### Crystals with the half-Heusler structure that contain phosphorus: lattice parameter a and shear modulus

This table lists the lattice parameter a and shear modulus of 8 crystals with the half-Heusler structure that contain phosphorus, as calculated with PET-OMat-S in UPET 0.3.1.

```
crystal,a (Å),shear modulus (GPa)
NaZnP,6.144,16
MnPtP,5.854,20
ZnCuP,5.674,44
TmNiP,5.892,58
ZrCoP,5.691,87
TiCoP,5.446,101
NbFeP,5.574,101
VFeP,5.331,121
```

In most cases, the crystals whose shear modulus is higher have a smaller lattice parameter a. Compared with MnPtP, TmNiP has the higher shear modulus (58 GPa against 20 GPa), yet its lattice parameter a, at 5.892 Å against 5.854 Å, is larger. Shear modulus ranges from 16 GPa for NaZnP to 121 GPa for VFeP.